Computed bulk modulus, maximum atomic spin moment and Young's modulus for crystals of three elements

Table 1 lists the bulk modulus, maximum atomic spin moment and Young's modulus of 7 crystals of three elements. I calculated all values with PBEsol in the unnamed code.

| crystal | bulk modulus (GPa) | max. spin moment of an atom (μB) | Young's modulus (GPa) |
|---|---|---|---|
| Ga2Ni9Ge (P-3m1) | 211.3 | 0.21 | 233.8 |
| MnRu5Sn6 (C2/m) | 146.9 | 3.21 | 171.4 |
| MgCr2O4 (I4_1/amd) | 180.1 | 2.30 | 162.6 |
| Ca2Cr2O5 (P4/mmm) | 136.4 | 2.24 | 145.8 |
| MnBiO3 (R3c) | 130.2 | 3.24 | 139.1 |
| LaMnAs (P4/nmm) | 55.5 | 1.28 | 69.0 |
| CoPtCl6 (R-3) | 41.0 | 2.32 | 65.3 |

In this set, the Young's modulus is highest for Ga2Ni9Ge and lowest for CoPtCl6, at 233.8 GPa and 65.3 GPa respectively. On the whole, the bulk modulus rises with the Young's modulus: where the Young's modulus is higher, the bulk modulus is mostly higher too. The trend breaks down for MnRu5Sn6 relative to MgCr2O4. Its Young's modulus is higher, at 171.4 GPa against 162.6 GPa, but its bulk modulus is lower, at 146.9 GPa against 180.1 GPa.